# The volume per atom and maximum zone-centre phonon frequency without LO shift of crystals with the rock-salt structure

Using MACE at the MACE-MPA-0 level, we calculated the volume per atom and maximum zone-centre phonon frequency without LO shift of 16 crystals with the rock-salt structure. The table summarizes the results.

```
crystal  volume per atom (Å³)  max. phonon at Γ, no LO shift (cm⁻¹)
LaTe                     34.1                                 133.0
CeTe                     32.2                                 146.6
PbSe                     30.2                                  41.0
ThS                      23.4                                 275.5
SiSn                     22.2                                 173.1
YS                       21.3                                 240.0
HfSi                     19.0                                 289.3
ScS                      17.6                                 283.2
TiGe                     17.0                                 254.6
TaSi                     16.3                                 301.4
TiSi                     16.1                                 356.7
NaH                      14.4                                 495.1
HfC                      12.6                                 386.9
ZrN                      12.2                                 413.0
ZnO                      10.2                                 211.4
LiH                       8.0                                 666.3
```

At the extremes of volume per atom lie LaTe, with 34.1 Å³, and LiH, with 8.0 Å³. A higher maximum zone-centre phonon frequency without LO shift mostly goes with a smaller volume per atom. HfSi departs from this trend: its maximum zone-centre phonon frequency without LO shift of 289.3 cm⁻¹ exceeds the 211.4 cm⁻¹ of ZnO, yet its volume per atom of 19.0 Å³ is larger than the 10.2 Å³ of ZnO.